### Point defects in crystals that contain oxygen and their computed distance to the site's neighbours and change in volume per atom

Here we have 21 point defects in crystals that contain oxygen. Their distance to the site's neighbours and change in volume per atom were computed with r2SCAN, using VASP.

| crystal | crystal structure | defect | mean distance to neighbours (Å) | change in volume (%) |
|---|---|---|---|---|
| LaCeO2 | R-3m | Sr-doped, cell of 28 atoms | 2.5470 | 0.0 |
| SrAu2O4 | I4_1/a | Sc-doped, cell of 28 atoms | 2.3494 | -4.6 |
| Mn3O4 | I4_1/amd | 8.33% Zn | 1.9887 | -1.1 |
| Ta2O5 | Cmmm | 5% Cl | 2.4498 | 0.2 |
| YAsO4 | I4_1/a | Hf-doped, cell of 24 atoms | 2.2290 | -2.1 |
| IrO2 | P4_2/mnm | Ru-doped, cell of 24 atoms | 1.9752 | -0.4 |
| EuTiO3 | I4/mcm | 16.7% N | 1.9297 | -0.5 |
| MgO | rock salt | Be-doped, cell of 54 atoms | 2.1016 | -0.5 |
| TiO2 | I4_1/amd | Sc-doped, cell of 30 atoms | 2.0721 | 1.8 |
| WO3 | P6/mmm | 11.1% Pt | 1.9223 | -0.1 |
| MgZn2Cd3O6 | P3m1 | 16.7% Cu | 2.0167 | -0.2 |
| LaYP2O8 | I-4m2 | 25% Ge | 1.7493 | 3.2 |
| TaAlO4 | Pbcn | 6.25% Cl | 2.3764 | 4.5 |
| BeTeO4 | I-4 | Au-doped, cell of 30 atoms | 2.1130 | 7.8 |
| LiIO3 | P6_3 | Cd-doped, cell of 30 atoms | 2.2980 | 6.3 |
| ZrHfO4 | Pc | 12.5% N | 2.2602 | 1.7 |
| Zr3TiO8 | I-42m | F-doped, cell of 24 atoms | 2.2735 | 1.4 |
| Ba2TaSnO6 | P4/mmm | 12.5% K | 2.9725 | -1.9 |
| K2Al2Sb2O7 | P-3m1 | Si-doped, cell of 26 atoms | 1.6525 | -1.5 |
| LaTi2O6 | I-42m | Sr-doped, cell of 36 atoms | 2.7958 | 0.4 |
| MgO2 | Pa-3 | Se-doped, cell of 48 atoms | 1.8133 | 3.9 |

Looking at the distance to the site's neighbours, Ba2TaSnO6 with 12.5% K sits at the top with 2.9725 Å, while Si-doped K2Al2Sb2O7 is at the bottom with 1.6525 Å. For these crystals, the distance to the site's neighbours does not follow the change in volume per atom in any consistent way. The 3 crystals that contain tantalum have a mean distance to the site's neighbours of 2.5996 Å, and the others one of 2.1160 Å.